# Calculated elastic constant C33 and elastic constant C13 for crystals of space group I4/mmm

Listed are 12 crystals of space group I4/mmm. For each, elastic constant C33 and elastic constant C13 were calculated with PBEsol, using VASP.

```
crystal     C33 (GPa)  C13 (GPa)
KO2             94.84        6.0
K2Na3Cl5        50.57        8.2
Pb5Se4S        139.98       12.4
SnPb4Se2S3     143.61       13.5
K2HgO2         100.74       21.4
Ba2TiO4        185.26       68.7
ScZn2          125.66       71.3
SrAu2Si2       166.56       81.6
Y2AlN3         320.97       97.7
Au2Sn          202.41       98.8
Sc4AlN5        421.06      119.0
FeCo4          318.49      183.0
```

Of all entries, Sc4AlN5 has the highest elastic constant C33, at 421.06 GPa, and K2Na3Cl5 the lowest, at 50.57 GPa. Elastic constant C13 and elastic constant C33 tend to rise together across the table. K2HgO2 and Pb5Se4S do not follow this tendency. The elastic constant C13 of K2HgO2 is higher (21.4 GPa vs. 12.4 GPa), yet its elastic constant C33 is lower than that of Pb5Se4S (100.74 GPa vs. 139.98 GPa). For the 3 entries that contain potassium, the mean elastic constant C33 is 82.05 GPa. It is 224.89 GPa for all other entries.